Outward shift of the neighbours, maximum atomic spin moment, maximum shift of a host atom and density of states near the Fermi level for a set of nickel vacancies

Below are outward shift of the neighbours, maximum atomic spin moment, maximum shift of a host atom and density of states near the Fermi level for 8 nickel vacancies, as obtained from calculations with r2SCAN in the unnamed plane-wave code.

<table>
<tr><th>crystal</th><th>crystal structure</th><th>defect</th><th>mean outward shift of neighbours (Å)</th><th>max. spin moment of an atom (μB)</th><th>max. shift of a host atom (Å)</th><th>DOS within 0.4 eV of the Fermi level (states/eV per atom)</th></tr>
<tr><td>FeNi</td><td>P4/mmm</td><td>Ni vacancy, cell of 31 atoms</td><td>-0.018</td><td>3.0</td><td>0.03</td><td>0.6</td></tr>
<tr><td>FeCo2Ni</td><td>P3m1</td><td>Ni vacancy, cell of 35 atoms</td><td>-0.021</td><td>2.8</td><td>0.05</td><td>0.8</td></tr>
<tr><td>CoNi9Pd2</td><td>P4/mmm</td><td>Ni vacancy (site 2 of 4), cell of 47 atoms</td><td>-0.020</td><td>2.1</td><td>0.08</td><td>1.1</td></tr>
<tr><td>MnZnNi6</td><td>P4/mmm</td><td>Ni vacancy (site 2 of 2), cell of 31 atoms</td><td>-0.017</td><td>3.7</td><td>0.08</td><td>0.7</td></tr>
<tr><td>Ni8Ge</td><td>I4/mmm</td><td>Ni vacancy (next to 1 Ge and 11 Ni), cell of 26 atoms</td><td>-0.024</td><td>0.7</td><td>0.06</td><td>1.1</td></tr>
<tr><td>In2Ni9Sb</td><td>P4/mmm</td><td>Ni vacancy (site 4 of 4), cell of 47 atoms</td><td>-0.011</td><td>0.4</td><td>0.12</td><td>0.7</td></tr>
<tr><td>CaNi3O4</td><td>Pm-3n</td><td>Ni vacancy, cell of 31 atoms</td><td>0.150</td><td>1.1</td><td>0.15</td><td>0.2</td></tr>
<tr><td>Ni</td><td>R-3m</td><td>Ni vacancy (site 1 of 2), cell of 26 atoms</td><td>-0.026</td><td>0.8</td><td>0.03</td><td>1.1</td></tr>
</table>

The data show a tendency for maximum shift of a host atom to increase with outward shift of the neighbours: entries with a larger outward shift of the neighbours mostly have a larger maximum shift of a host atom. Compared with the Ni vacancy in Ni8Ge, the Ni vacancy in FeNi has a larger outward shift of the neighbours (-0.018 Å against -0.024 Å) but a smaller maximum shift of a host atom (0.03 Å against 0.06 Å), contrary to the tendency.